# Volume per atom and maximum zone-centre phonon frequency without LO shift for crystals that contain germanium

We calculated the volume per atom and maximum zone-centre phonon frequency without LO shift of 8 crystals that contain germanium at the PET-OMat-S+D3(BJ) level with UPET. The values are listed in the table below.

\begin{tabular}{lrrr}
\hline
crystal & structure & volume per atom (Å³) & max. phonon at Γ, no LO shift (cm⁻¹) \\
\hline
Cs2GePbI6 & Fm-3m & 45.42 & 126.0 \\
Cs3LiGe4 & Pnma & 34.35 & 435.4 \\
CsKGe2Cl6 & P4/mmm & 28.78 & 240.0 \\
MgCu2GeTe4 & I-42m & 27.83 & 270.8 \\
GeSeS & P6\_3mc & 21.15 & 352.9 \\
ZrGeTe & P4/nmm & 21.04 & 242.4 \\
ZnGeN2 & R3m & 11.65 & 752.5 \\
Si3Ge3N8 & R-3m & 9.09 & 897.7 \\
\hline
\end{tabular}

- Across the table, the maximum zone-centre phonon frequency without LO shift is highest for Si3Ge3N8 (897.7 cm⁻¹) and lowest for Cs2GePbI6 (126.0 cm⁻¹).
- The volume per atom and the maximum zone-centre phonon frequency without LO shift are inversely correlated in this set: a larger volume per atom is mostly accompanied by a lower maximum zone-centre phonon frequency without LO shift.
- A comparison of Cs3LiGe4 and ZrGeTe runs against this tendency. Cs3LiGe4 has the larger volume per atom of the two (34.35 Å³ against 21.04 Å³), while its maximum zone-centre phonon frequency without LO shift (435.4 cm⁻¹) is higher than that of ZrGeTe (242.4 cm⁻¹).
- The 3 crystals that contain caesium have a mean maximum zone-centre phonon frequency without LO shift of 267.1 cm⁻¹, compared with 503.3 cm⁻¹ for the remainder.